In the table, calculated values of the Debye temperature, mean nearest-neighbour distance, bulk modulus and shear modulus are given for 12 crystals of four elements. The calculations were performed with the unnamed code at the r2SCAN level.

| crystal | elastic Debye temperature (K) | mean nearest-neighbour distance (Å) | bulk modulus (GPa) | shear modulus (GPa) |
|---|---|---|---|---|
| ZrTaNb2N4 (P-6m2) | 666.7 | 2.2074 | 317.3 | 196 |
| Hf2WCN2 (P3m1) | 522.4 | 2.2279 | 286.7 | 179 |
| ScAl2InN4 (Pmmm) | 810.1 | 2.1593 | 226.6 | 155 |
| Sc2AlInN4 (Pmmm) | 779.4 | 2.1592 | 213.5 | 151 |
| LuAlGa2O6 (R3) | 548.3 | 1.9301 | 199.7 | 91 |
| SrMnTeO6 (P312) | 456.5 | 1.9759 | 109.9 | 54 |
| Al3Ga2InP6 (P31m) | 453.6 | 2.3795 | 85.6 | 49 |
| Al2InSbAs2 (P3m1) | 299.8 | 2.5494 | 60.3 | 33 |
| Zn3CdSeS3 (Amm2) | 290.6 | 2.3889 | 68.6 | 27 |
| Al2InBiAs2 (P3m1) | 240.9 | 2.5691 | 54.9 | 25 |
| FeCu3Se2S2 (Cmm2) | 251.5 | 2.2792 | 39.3 | 21 |
| ZnCd3Te2Se2 (P3m1) | 175.3 | 2.6498 | 45.9 | 15 |

The extremes of the mean nearest-neighbour distance are given by ZnCd3Te2Se2 with 2.6498 Å at the upper end and by LuAlGa2O6 with 1.9301 Å at the lower end. The mean nearest-neighbour distance and the Debye temperature are found to change in opposite directions in most cases. A departure from this tendency is seen for ZrTaNb2N4 and SrMnTeO6. Although the mean nearest-neighbour distance of ZrTaNb2N4 (2.2074 Å) is larger than that of SrMnTeO6 (1.9759 Å), its Debye temperature is higher, at 666.7 K against 456.5 K.